We calculated the volume per atom, transverse speed of sound, elastic constant C33 and longitudinal speed of sound of 12 crystals that contain lithium with SevenNet-0, using SevenNet. The results are shown in the table below.

| crystal | volume per atom (Å³) | transverse speed of sound (km/s) | C33 (GPa) | longitudinal speed of sound (km/s) |
|---|---|---|---|---|
| Li2HgSiTe4 (I-42m) | 30.95 | 1.3 | 28 | 2.68 |
| LiHf5 (P-62m) | 21.03 | 1.1 | 114 | 3.09 |
| LiAgF2 (P4/mmm) | 13.74 | 1.5 | 90 | 3.82 |
| LiSbF4 (R-3m) | 13.23 | 2.0 | 40 | 3.87 |
| Li2ZnSnS4 (I-4) | 21.87 | 2.3 | 55 | 4.35 |
| Li3LaSbP (P3m1) | 20.65 | 2.3 | 83 | 4.39 |
| LiTaNbAgO6 (R3) | 12.04 | 2.4 | 180 | 4.78 |
| LiHf2InO6 (R3) | 12.48 | 2.6 | 140 | 4.79 |
| LiScF4 (R-3m) | 11.46 | 2.9 | 73 | 5.47 |
| LiGaSn2O6 (R3) | 11.38 | 3.0 | 207 | 5.85 |
| Li3AsO4 (I4/mmm) | 8.83 | 4.4 | 100 | 7.08 |
| Li2TaPO6 (R3) | 9.08 | 4.3 | 330 | 7.39 |

In this table, a larger volume per atom mostly comes with a lower longitudinal speed of sound. We should read this as a tendency, since not every pair of crystals follows it. We can see an exception when we compare Li2ZnSnS4 with LiAgF2. Li2ZnSnS4 has the larger volume per atom (21.87 Å³ against 13.74 Å³), and yet its longitudinal speed of sound of 4.35 km/s is higher than the 3.82 km/s of LiAgF2. The volume per atom spans a range from 8.83 Å³ for Li3AsO4 up to 30.95 Å³ for Li2HgSiTe4. These are the smallest and largest values in the table. The 5 crystals that contain oxygen have a mean volume per atom of 10.76 Å³, while the rest have a mean of 18.99 Å³.